The band gap and electron affinity shown here for 18 films with (010) faces that contain oxygen come from HSE06@PBE calculations run in GPAW 26.7.0. Before these calculations, all structures were relaxed with r2SCAN.

```json
[
  {"crystal": "LiBO2(010)", "crystal structure": "P2_1/c", "film": "8.7 Å", "band gap (eV)": 6.9, "electron affinity (eV)": 0.882},
  {"crystal": "LaLuO3(010)", "crystal structure": "P2_1/m", "film": "5.6 Å", "band gap (eV)": 3.9, "electron affinity (eV)": 1.221},
  {"crystal": "ZrO2(010)", "crystal structure": "P2_1/c", "film": "10.4 Å", "band gap (eV)": 3.5, "electron affinity (eV)": 1.319},
  {"crystal": "ZrHfO4(010)", "crystal structure": "Pmmn", "film": "7.1 Å", "band gap (eV)": 5.5, "electron affinity (eV)": 1.606},
  {"crystal": "LaTaO4(010)", "crystal structure": "P2/c", "film": "17.0 Å", "band gap (eV)": 5.9, "electron affinity (eV)": 1.975},
  {"crystal": "YNbO4(010)", "crystal structure": "C2/c", "film": "5.5 Å", "band gap (eV)": 5.9, "electron affinity (eV)": 2.380},
  {"crystal": "PbSO3(010)", "crystal structure": "P2_1/m", "film": "5.4 Å", "band gap (eV)": 4.4, "electron affinity (eV)": 2.494},
  {"crystal": "Li3Al2GaO6(010)", "crystal structure": "C2/m", "film": "4.3 Å", "band gap (eV)": 4.1, "electron affinity (eV)": 2.615},
  {"crystal": "LiHC2O2(010)", "crystal structure": "P-1", "film": "14.1 Å", "band gap (eV)": 4.5, "electron affinity (eV)": 2.758},
  {"crystal": "MgZnO2(010)", "crystal structure": "Cm", "film": "6.5 Å", "band gap (eV)": 3.9, "electron affinity (eV)": 3.226},
  {"crystal": "NaNO2(010)", "crystal structure": "Imm2", "film": "13.5 Å", "band gap (eV)": 3.8, "electron affinity (eV)": 3.710},
  {"crystal": "SiO2(010)", "crystal structure": "Cc", "film": "8.7 Å", "band gap (eV)": 3.7, "electron affinity (eV)": 4.052},
  {"crystal": "Zn2SnO4(010)", "crystal structure": "Pbam", "film": "4.9 Å", "band gap (eV)": 3.4, "electron affinity (eV)": 4.105},
  {"crystal": "Ag2SO4(010)", "crystal structure": "Fddd", "film": "5.7 Å", "band gap (eV)": 3.1, "electron affinity (eV)": 4.543},
  {"crystal": "AlAgO2(010)", "crystal structure": "Pna2_1", "film": "6.9 Å", "band gap (eV)": 2.4, "electron affinity (eV)": 4.726},
  {"crystal": "ZrGeO4(010)", "crystal structure": "Cmmm", "film": "6.7 Å", "band gap (eV)": 3.7, "electron affinity (eV)": 5.123},
  {"crystal": "In2O3(010)", "crystal structure": "Pbcn", "film": "5.5 Å", "band gap (eV)": 2.0, "electron affinity (eV)": 5.590},
  {"crystal": "Au2O3(010)", "crystal structure": "Fdd2", "film": "6.4 Å", "band gap (eV)": 1.0, "electron affinity (eV)": 6.326}
]
```

Electron affinity ranges from 0.882 eV for LiBO2(010) to 6.326 eV for Au2O3(010). In most cases, the crystals whose electron affinity is larger have a smaller band gap.

One exception is LiHC2O2(010): its electron affinity is larger than that of ZrO2(010) (2.758 eV against 1.319 eV), yet its band gap is larger (4.5 eV against 3.5 eV). A mean electron affinity of 2.085 eV is found for the 3 crystals that contain lithium, against 3.493 eV for the others.